Listed below are 9 crystals of space group R-3m together with their density of states near the Fermi level and Fermi velocity. These quantities were computed with PBEsol, and the calculations were run in FLEUR MaX-R8.1. The calculations rest on crystal structures obtained beforehand by relaxation with LDA.

| crystal | DOS within 0.2 eV of the Fermi level (states/eV per atom) | mean Fermi velocity (×10⁵ m/s) |
|---|---|---|
| PdPt | 1.8 | 3.62 |
| NiRu | 1.3 | 3.82 |
| ZnPd3 | 0.8 | 4.15 |
| AlRu | 0.7 | 4.44 |
| TlPb | 0.4 | 11.80 |
| ZnPd | 0.4 | 8.13 |
| ZnAu3 | 0.3 | 10.37 |
| ZnCu3 | 0.3 | 10.31 |
| ZnAg3 | 0.3 | 11.96 |

A higher Fermi velocity is, for the most part, accompanied by a lower density of states near the Fermi level. One deviation concerns TlPb and ZnCu3. The Fermi velocity is higher for TlPb, at 11.80 ×10⁵ m/s against 10.31 ×10⁵ m/s, but the density of states near the Fermi level of TlPb, 0.4 states/eV per atom, is higher than that of ZnCu3, 0.3 states/eV per atom.

Descending one group of the periodic table in a single element gives the series ZnCu3 10.31 ×10⁵ m/s, ZnAg3 11.96 ×10⁵ m/s, ZnAu3 10.37 ×10⁵ m/s, along which the Fermi velocity shows no uniform trend. The values of the Fermi velocity span the interval between 3.62 ×10⁵ m/s, found for PdPt, and 11.96 ×10⁵ m/s, found for ZnAg3.